**Computed volume per atom, density and minimum direct gap of crystals of three elements**

For 12 crystals of three elements we calculated the volume per atom, density and minimum direct gap with PBE in SIESTA 5.4.2, and the table collects the results. Keep in mind that the mean atomic mass comes from the formula, not from the calculations.

```
crystal   structure  volume per atom (Å³)  mean atomic mass (u)  density (g/cm³)  minimum direct gap (eV)
RbLi2H3       P-3m1                13.777                    17             2.06                    2.443
Na5BrCl4     I4/mmm                24.254                    34             2.30                    4.697
Ti2GeO6        C222                19.079                    29             2.56                    3.661
Na3SbS4       I-43m                23.994                    40             2.76                    1.624
Al4SbP3        Amm2                23.283                    40             2.88                    0.579
Li8ZrO6         R-3                 9.276                    16             2.90                    5.047
Si2SnO6        C222                16.427                    30             3.04                    3.001
LiNbO3         R-3c                10.952                    30             4.48                    2.558
Ga3AlAs4       P3m1                24.147                    67             4.61                    0.377
AlAgTe2       I-42d                31.452                    98             5.15                    1.160
TaO2F      P4_2/mmc                15.315                    58             6.29                    2.455
Hf3SnO8       P-4m2                11.616                    65             9.32                    2.192
```

Roughly speaking, the crystals with the higher mean atomic mass are the ones with the smaller minimum direct gap, though there are exceptions. Not every pair fits. For Na5BrCl4 the mean atomic mass is 34 u and for RbLi2H3 it is 17 u, so Na5BrCl4 is ahead there. Its minimum direct gap, however, is larger: 4.697 eV for Na5BrCl4, 2.443 eV for RbLi2H3.

If you scan the minimum direct gap column, the top value belongs to Li8ZrO6 with 5.047 eV and the bottom value to Ga3AlAs4 with 0.377 eV. For the 3 crystals that contain aluminium, the minimum direct gap averages 0.705 eV, compared with 3.075 eV for the remaining ones.